**Densities of states near the Fermi level of crystals that contain nitrogen**

The table lists the densities of states near the Fermi level of 16 crystals that contain nitrogen, calculated with PBE in SIESTA. Structures used here come from an earlier relaxation with r2SCAN. The mean atomic mass is not a calculated result but follows from the formula.

```
crystal,structure,DOS within 0.2 eV of the Fermi level (states/eV per atom),mean atomic mass (u)
ZrTi2N3,Immm,0.419,38.2
TaMo2N3,P-3m1,0.568,69.1
Hf3MoN4,Imm2,0.355,85.9
ZrTa4N5,P-6m2,0.227,88.5
ZrTi2WN2,Amm2,0.552,66.5
NbWCN,Pmma,0.236,75.7
ZrTaN,P4/nmm,0.659,95.4
HfTaN,P4/nmm,0.451,124.5
Hf3SiCN3,P4mm,0.241,77.2
Ta4WN5,P-6m2,0.236,97.8
Zr2HfNb2N5,R3m,0.354,61.7
ZrHf3N4,Imm2,0.244,85.3
Ti2Nb3N5,R-3m,0.446,44.4
TiTaNb2N4,P4mm,0.449,58.8
B4SbN3,Cm,0.208,25.9
ZrHfW2N4,I-4m2,0.512,86.7
```

Sorting the crystals by density of states near the Fermi level reveals no clear pattern in the mean atomic mass. The highest density of states near the Fermi level in the table belongs to ZrTaN, at 0.659 states/eV per atom, and the lowest to B4SbN3, at 0.208 states/eV per atom.